Fermi velocity and lattice parameter a computed for crystals with the rock-salt structure

This table lists the Fermi velocity and lattice parameter a of 14 crystals with the rock-salt structure, calculated with rSCAN in GPAW.

```
crystal  mean Fermi velocity (×10⁵ m/s)  a (Å)
ZnTe                              6.085  5.721
ScC                               5.971  4.671
GeC                               7.094  4.328
CdTe                              5.055  6.074
VC                                4.869  4.148
CuTe                              9.523  5.460
SnC                               6.555  4.738
WN                                8.326  4.325
FeO                               3.371  4.274
InSb                              9.904  6.078
CoSi                              4.906  4.636
NbN                               8.565  4.395
TaC                              10.003  4.458
ZrN                              10.568  4.573
```

The lattice parameter a does not follow the Fermi velocity in any evident way within this set. ZrN shows the highest Fermi velocity in the set, 10.568 ×10⁵ m/s, while FeO shows the lowest, 3.371 ×10⁵ m/s. Averaged over the 3 crystals that contain nitrogen, the Fermi velocity is 9.153 ×10⁵ m/s, while the remaining crystals average 6.667 ×10⁵ m/s. Although their Fermi velocity is almost equal, 9.904 ×10⁵ m/s for InSb and 10.003 ×10⁵ m/s for TaC, the lattice parameter a differs markedly: 6.078 Å against 4.458 Å.